A look at gap between filled and empty levels and maximum atomic spin moment in point defects in crystals that contain scandium

For 9 point defects in crystals that contain scandium, the gap between filled and empty levels and maximum atomic spin moment listed here come from calculations with r2SCAN, carried out in the unnamed code. These calculations started from structures already relaxed with PBE.

```json
[
  {"crystal": "Sc2P3H3O9", "crystal structure": "P6_3/m", "defect": "H vacancy, cell of 33 atoms", "gap between filled and empty levels (eV)": 2.41, "max. spin moment of an atom (μB)": 0.102},
  {"crystal": "LuScSi2O7", "crystal structure": "C2", "defect": "Cd-doped, cell of 44 atoms", "gap between filled and empty levels (eV)": 0.00, "max. spin moment of an atom (μB)": 0.125},
  {"crystal": "ScGaO3", "crystal structure": "Cm", "defect": "Cu interstitial, cell of 31 atoms", "gap between filled and empty levels (eV)": 0.30, "max. spin moment of an atom (μB)": 0.236},
  {"crystal": "LaSc3N4", "crystal structure": "Cmmm", "defect": "Sc vacancy (site 2 of 2), cell of 31 atoms", "gap between filled and empty levels (eV)": 0.00, "max. spin moment of an atom (μB)": 0.326},
  {"crystal": "ScAgO2", "crystal structure": "P6_3/mmc", "defect": "Sc vacancy, cell of 31 atoms", "gap between filled and empty levels (eV)": 0.00, "max. spin moment of an atom (μB)": 0.358},
  {"crystal": "LaSc2GaO6", "crystal structure": "R3", "defect": "Sc vacancy (site 2 of 2), cell of 39 atoms", "gap between filled and empty levels (eV)": 0.00, "max. spin moment of an atom (μB)": 0.372},
  {"crystal": "ScInSiGeO7", "crystal structure": "P1", "defect": "N-doped, cell of 33 atoms", "gap between filled and empty levels (eV)": 2.00, "max. spin moment of an atom (μB)": 0.614},
  {"crystal": "Sc2O3", "crystal structure": "C2/m", "defect": "N-doped, cell of 30 atoms", "gap between filled and empty levels (eV)": 1.34, "max. spin moment of an atom (μB)": 0.621},
  {"crystal": "Sc2Si2O7", "crystal structure": "C2/m", "defect": "Ti-doped, cell of 55 atoms", "gap between filled and empty levels (eV)": 1.12, "max. spin moment of an atom (μB)": 0.725}
]
```

Comparing the gap between filled and empty levels with the maximum atomic spin moment reveals no obvious pattern among these crystals.